We calculated the mean nearest-neighbour distance and density of 15 crystals of space group P4/nmm with PBEsol, using SIESTA, and collected the results in this table. The mean atomic mass is taken from the formula rather than from the calculations.

```
crystal	mean atomic mass (u)	mean nearest-neighbour distance (Å)	density (g/cm³)
KLiTe	58	3.059	3.30
LaAgSb2	123	3.016	7.94
KMgAs	46	2.966	2.89
NaZnSb	70	2.893	4.97
BaBrF	79	2.892	5.29
KLiSe	42	2.859	2.89
BaClF	64	2.808	4.69
KLiS	26	2.736	2.05
CuSn	91	2.669	8.11
TaV	116	2.668	12.44
HfSiS	80	2.576	8.16
LaMnPS	64	2.567	5.89
La2PN	81	2.519	5.66
SrCaO2	40	2.390	4.32
ScAlN2	25	2.027	4.18
```

The density doesn't follow the mean nearest-neighbour distance in any obvious pattern across this table. CuSn and TaV have nearly the same mean nearest-neighbour distance (2.669 Å and 2.668 Å), but clearly different values of density: 8.11 g/cm³ and 12.44 g/cm³.